# Data set on point defects in crystals that contain cadmium, with maximum gap near the Fermi level, change in volume per atom and distance to the site's neighbours

The values below were calculated, not measured. They cover maximum gap near the Fermi level, change in volume per atom and distance to the site's neighbours for 9 point defects in crystals that contain cadmium and were obtained with r2SCAN in VASP.

```
crystal    crystal structure                      defect  max. gap near the Fermi level (eV)  change in volume (%)  mean distance to neighbours (Å)
CdPb4Te5                I4/m   I-doped, cell of 40 atoms                               0.337                  0.69                             3.40
CdPbTeSe                 R3m                      25% Cl                               0.474                 -1.26                             3.11
Cd3Hg2Te5                R3m  Bi-doped, cell of 30 atoms                               0.329                  2.43                             3.07
CdAs2                 I4_122                      25% Bi                               0.319                  7.25                             2.88
Mg2ZnCdS4                R3m  Br-doped, cell of 32 atoms                               2.212                  2.36                             2.74
Cd2TeSe                 P3m1  As-doped, cell of 36 atoms                               0.743                 -0.30                             2.59
CdP2                  I4_122                      25% Ag                               0.823                 -1.84                             2.56
Cd4SeS3                 P3m1                      25% Al                               1.417                 -2.96                             2.46
CdSe                wurtzite                    12.5% Be                               1.293                 -6.05                             2.32
```

On the whole, a larger distance to the site's neighbours went with a larger change in volume per atom in this table. Against this tendency, I-doped CdPb4Te5 had a larger distance to the site's neighbours than CdAs2 with 25% Bi (3.40 Å and 2.88 Å) but a smaller change in volume per atom (0.69 % and 7.25 %). A further case was recorded for CdPbTeSe with 25% Cl and Br-doped Mg2ZnCdS4. Of the two, CdPbTeSe with 25% Cl had the larger distance to the site's neighbours, at 3.11 Å against 2.74 Å. Its change in volume per atom, however, was smaller: -1.26 % for CdPbTeSe with 25% Cl against 2.36 % for Br-doped Mg2ZnCdS4. Of the crystals listed, CdAs2 with 25% Bi had the largest change in volume per atom, 7.25 %, and CdSe with 12.5% Be the smallest change in volume per atom, -6.05 %. Crystals that contain selenium, 4 in all, averaged -2.64 % in change in volume per atom, against 2.18 % for the remaining ones.